# Calculated minimum direct gap and ionisation energy for films that contain yttrium

What follows is a table of 6 films that contain yttrium, each given with its minimum direct gap and ionisation energy. None of these figures was measured: they come from calculations with RPBE, carried out in SIESTA. The geometries were not optimised in these calculations but taken from an earlier relaxation with PBEsol.

| crystal | crystal structure | film | minimum direct gap (eV) | ionisation energy (eV) |
|---|---|---|---|---|
| LaLuY2O6(11-20) | P3m1 | 3.7 Å | 3.360 | 4.125 |
| YScN2(010) | C2/m | 5.0 Å | 0.324 | 2.427 |
| Y2AlInN4(11-20) | P3m1 | 3.6 Å | 1.772 | 3.363 |
| YNbO4(001) | P2/c | 10.5 Å | 3.573 | 6.802 |
| YSc2N3(110) | I4/mmm | 4.6 Å | 0.375 | 2.456 |
| YSc2InN4(100) | I4/mmm | 7.0 Å | 1.083 | 3.343 |

The ranking by ionisation energy and the ranking by minimum direct gap coincide entry for entry. For the 3 members of the table that contain scandium, the mean ionisation energy comes to 2.742 eV. The other crystals reach a mean of 4.763 eV. Among these crystals, YNbO4(001) has the highest ionisation energy, at 6.802 eV, and YScN2(010) the lowest, at 2.427 eV.